Using FLEUR MaX-R8.1 with WC, the Fermi velocity and density of states near the Fermi level were calculated for 15 crystals of the NiAs type. The table shows the results. The crystal structures were relaxed beforehand with r2SCAN, a different method from the one used for these values. Mean atomic masses come straight from the formula, not from the calculations.

```
crystal	mean atomic mass (u)	mean Fermi velocity (×10⁵ m/s)	DOS within 0.2 eV of the Fermi level (states/eV per atom)
CoSn	89	3.19	0.98
NiS	45	3.31	0.67
CoCu	61	3.32	0.95
CoTe	93	3.45	0.82
NiSe	69	4.08	0.65
NbN	53	4.10	0.32
TaN	97	4.79	0.26
NiTe	93	4.84	0.62
TcN	56	5.48	0.64
MoP	63	5.91	0.43
MoN	55	6.80	0.48
IrAs	134	6.84	0.55
PtSb	158	7.42	0.48
GeSn	96	9.63	0.54
BP	21	10.49	0.27
```

- A higher Fermi velocity mostly goes with a lower density of states near the Fermi level in this table.
- Compare GeSn with TaN. The Fermi velocity of GeSn is higher (9.63 ×10⁵ m/s against 4.79 ×10⁵ m/s), while its density of states near the Fermi level is higher (0.54 states/eV per atom against 0.26 states/eV per atom).
- For NiS 3.31 ×10⁵ m/s, NiSe 4.08 ×10⁵ m/s, NiTe 4.84 ×10⁵ m/s, where a single element moves down its group, the Fermi velocity rises every time.